## Crystals that contain chlorine: density and volume per atom

For 10 crystals that contain chlorine, we worked out the density and volume per atom. The method was PBE, and the program was VASP 6.6.1. The table shows the values. The column with the mean atomic mass needs no calculation. The formula is enough to find it.

```
crystal    structure  mean atomic mass (u)  density (g/cm³)  volume per atom (Å³)
CaCl          P4/mmm                    38            2.377                  26.4
KCl      zinc blende                    37            1.399                  44.2
Mg2Cl3          R-3m                    31            2.252                  22.9
WBr4Cl2         Cmmm                    82            3.822                  35.6
Si2Cl         P4/mmm                    31            2.348                  21.6
LiCl          P3_221                    21            1.737                  20.3
LiCl              C2                    21            2.067                  17.0
SiCl3         P6_3/m                    34            1.376                  40.6
Ag3Cl2        P6/mmm                    79            3.536                  37.0
CsGe3Cl        Pm-3m                    77            4.110                  31.2
```

- There is a trend in the table. Crystals with a larger volume per atom tend to have a higher mean atomic mass.
- The trend does not hold for KCl and WBr4Cl2. KCl has a volume per atom of 44.2 Å³ and WBr4Cl2 one of 35.6 Å³. Still, the mean atomic mass of KCl is lower: 37 u against 82 u.
- The largest volume per atom belongs to KCl, with 44.2 Å³. The smallest volume per atom belongs to LiCl (C2), with 17.0 Å³.